Calculations with PBEsol in the unnamed plane-wave code gave the density and density of states near the Fermi level listed here for 12 crystals of space group P4mm. The mean atomic mass is taken from the formula rather than from the calculations. Whether each of these crystals can be made is not shown by such calculations. Some exist only on paper.

| crystal | density (g/cm³) | DOS within 0.2 eV of the Fermi level (states/eV per atom) | mean atomic mass (u) |
|---|---|---|---|
| YFeBC | 5.848 | 0.7 | 42 |
| Al3Co3Ni2 | 6.728 | 1.0 | 47 |
| TiAlNiRh | 7.438 | 0.8 | 59 |
| YbZrWO6 | 7.387 | 0.7 | 60 |
| ZrTaNb2N4 | 9.879 | 0.4 | 64 |
| TaAl3Cu2 | 7.458 | 0.5 | 65 |
| Al3NiRhIr | 9.426 | 0.4 | 72 |
| CuRhMo2 | 10.610 | 1.2 | 90 |
| TiTaNbRu3 | 11.485 | 0.8 | 104 |
| LaYCu2Sb4 | 7.611 | 0.3 | 105 |
| TiIrRuW | 14.736 | 1.0 | 131 |
| Ag3Ir3Sb2 | 14.004 | 0.5 | 143 |

Across the table, the mean atomic mass tends to be higher in crystals whose density is higher. Compare ZrTaNb2N4 and LaYCu2Sb4: the density is 9.879 g/cm³ for ZrTaNb2N4 and 7.611 g/cm³ for LaYCu2Sb4, while the mean atomic mass is 64 u and 105 u. So the crystal with the higher density here has the lower mean atomic mass. The volume per atom of LaYCu2Sb4 is 22.96 Å³, against 10.80 Å³ for ZrTaNb2N4. This explains why LaYCu2Sb4 is the less dense crystal despite its heavier atoms, since density is mean atomic mass over volume per atom. Splitting the table gives a mean density of 12.722 g/cm³ for the 3 crystals that contain iridium and 8.272 g/cm³ for all others. The density is highest for TiIrRuW (14.736 g/cm³) and lowest for YFeBC (5.848 g/cm³).